The table covers 18 crystals that contain iron. Its columns give the volume per atom and density, computed with PBE in the unnamed code. Mean atomic mass comes from the chemical formula alone. No calculation was needed for it.

```
crystal,structure,mean atomic mass (u),volume per atom (Å³),density (g/cm³)
Al4FeCo3,P4/mmm,43,11.64,6.1
Fe3N2,P-3m1,39,9.35,6.9
FeCo4,I4/m,58,11.10,8.7
Na3Fe,P6_3/mmc,31,27.57,1.9
Al6FeCo5,P4/mmm,43,11.62,6.1
Fe4Ni4H,P4/mmm,51,10.31,8.2
La3Fe,Im-3m,118,30.52,6.4
NaFeN,P6_3mc,31,12.84,4.0
Fe2O3,corundum,32,8.76,6.1
FeBr4,F-43m,75,58.92,2.1
FeCo3Ge4,C2/m,65,13.58,8.0
Al3Fe,P4_2/mnm,34,15.63,3.6
Fe2Pt,P-3m1,102,13.40,12.7
EuFe3,Cu3Au type,80,15.56,8.5
FePb2O4,spinel,76,15.78,8.0
FePt,P6_3/mmc,125,16.94,12.3
Ca3Fe,Cu3Au type,44,30.93,2.4
Fe2F,Pnnm,44,12.30,5.9
```

The density ranges from 1.9 g/cm³ for Na3Fe to 12.7 g/cm³ for Fe2Pt. On the whole, a crystal with a higher mean atomic mass also has a higher density. This is a tendency, not a law. FeBr4 is an exception. Its mean atomic mass is higher than that of Fe3N2 (75 u against 39 u). Yet its density is lower: 2.1 g/cm³ against 6.9 g/cm³. Why is FeBr4 less dense than Fe3N2, despite heavier atoms? Each atom takes up 58.92 Å³, against 9.35 Å³. The extra room outweighs the extra mass. Density is mass per atom divided by volume per atom. With 75 u and 76 u, FeBr4 and FePb2O4 are nearly level in mean atomic mass. In density they differ clearly: 2.1 g/cm³ against 8.0 g/cm³.

Volumes from PBE tend to be a little too large. So the densities are a little too low.